Below you'll find density and volume per atom of 12 crystals of two elements, as calculated with PBE in VASP. Keep in mind that the mean atomic mass is simply worked out from the formula.

```
crystal	structure	density (g/cm³)	mean atomic mass (u)	volume per atom (Å³)
SiC5	F-43m	2.56	14.7	9.5
Al3H	Pmmn	2.52	20.5	13.5
Si4N	Pm-3m	3.18	25.3	13.2
PbH6	Fm-3m	5.91	30.5	8.6
TaH4	P4_2/nmc	6.80	37.0	9.0
Al2Cu	P2/m	4.23	39.2	15.4
GaC	rock salt	6.38	40.9	10.6
SrAl3	P6/mmm	2.89	42.1	24.2
BaO2	I4/mmm	5.40	56.4	17.4
Al4Pt	Pm-3m	4.60	60.6	21.9
Cd3O2	Im-3m	3.75	73.8	32.7
NbAs	CsCl type	8.37	83.9	16.6
```

For PbH6 the volume per atom is 8.6 Å³, the smallest in the set, whereas Cd3O2 reaches 32.7 Å³, the largest. There is a tendency for mean atomic mass and volume per atom to rise together: where the mean atomic mass is higher, the volume per atom is usually larger too. Against the tendency, TaH4 and Al3H stand the other way round in volume per atom: TaH4 has the higher mean atomic mass (37.0 u vs. 20.5 u), but a volume per atom of 9.0 Å³, which is smaller than 13.5 Å³. The same thing happens with NbAs and SrAl3. Although NbAs has a higher mean atomic mass (83.9 u vs. 42.1 u), its volume per atom is smaller, with 16.6 Å³ for NbAs against 24.2 Å³ for SrAl3. The 3 crystals that contain hydrogen have a mean volume per atom of 10.4 Å³, the others one of 17.9 Å³.